So what's in the table: 11 films that contain arsenic, with electron affinity, surface energy, mean nearest-neighbour distance and band gap for each, worked out using PBEsol in VASP.

```
crystal           crystal structure    film  electron affinity (eV)  surface energy (J/m²)  mean nearest-neighbour distance (Å)  band gap (eV)
Ga3In2As5(010)                   Cm   6.2 Å                    4.74                    0.6                                2.485            0.2
AlGa2AsP2(11-20)               P3m1   5.9 Å                    5.09                    0.9                                2.357            0.3
AlGa2SbAs2(100)               I-4m2   8.2 Å                    4.11                    0.7                                2.478            0.7
AlInAsP(100)                 Pmn2_1  10.2 Å                    4.36                    0.7                                2.417            1.0
AlGa2As2P(11-20)               P3m1   7.9 Å                    4.20                    0.8                                2.388            1.0
Al3In2As5(100)                 Imm2   8.3 Å                    4.14                    0.7                                2.480            1.1
AlBAsN(11-20)                   R3m   6.5 Å                    3.87                    1.2                                1.718            1.1
In5SbAs3P(11-20)                R3m   4.3 Å                    3.65                    0.4                                2.584            1.4
In3As2P(100)                   Imm2   4.3 Å                    3.62                    0.5                                2.531            1.6
AlGaInAs3(11-20)               P3m1   4.1 Å                    3.71                    0.5                                2.439            1.6
AlAs(001)                      Pa-3   3.5 Å                    3.84                    0.5                                2.405            1.8
```

- Mean nearest-neighbour distance and surface energy mostly pull in opposite directions in this table.
- Al3In2As5(100) and AlAs(001) don't follow the trend. The mean nearest-neighbour distance of Al3In2As5(100) is 2.480 Å, that of AlAs(001) 2.405 Å, yet Al3In2As5(100) has the higher surface energy: 0.7 J/m² against 0.5 J/m².
- The largest mean nearest-neighbour distance in the table belongs to In5SbAs3P(11-20), at 2.584 Å, and the smallest to AlBAsN(11-20), at 1.718 Å.